## Crystals that contain oxygen: minimum direct gap, longitudinal speed of sound and Young's modulus

This entry collects minimum direct gap, longitudinal speed of sound and Young's modulus of 11 crystals that contain oxygen. We calculated everything with PBE, using the unnamed code.

```
crystal,structure,minimum direct gap (eV),longitudinal speed of sound (km/s),Young's modulus (GPa)
Al2O3,Fdd2,4.333,9.36,287
HfO2,fluorite,3.746,6.10,287
LaYAl2O6,Imm2,4.185,7.40,256
WO3,ReO3 type,1.652,7.65,323
HfO2,I4_1/amd,4.657,5.47,131
Ti2N2O,Cmc2_1,2.153,7.12,81
Y2O3,P2_1/m,2.877,5.92,107
ZrSiN2O,P2_1,3.252,6.37,102
InCu7O4,C2/m,0.669,3.94,24
Al2MoO6,P4_2/mnm,0.863,8.98,307
Si3GeO8,C2,4.651,4.92,61
```

On the whole, crystals with a higher Young's modulus also have a higher longitudinal speed of sound, though not every pair follows this. Not every pair follows it. For HfO2 (I4_1/amd) the Young's modulus is 131 GPa and for Ti2N2O it is 81 GPa, but the longitudinal speed of sound of HfO2 (I4_1/amd) (5.47 km/s) is lower than that of Ti2N2O (7.12 km/s). Mean Young's modulus: 283 GPa for the 3 crystals that contain aluminium, 140 GPa for all others.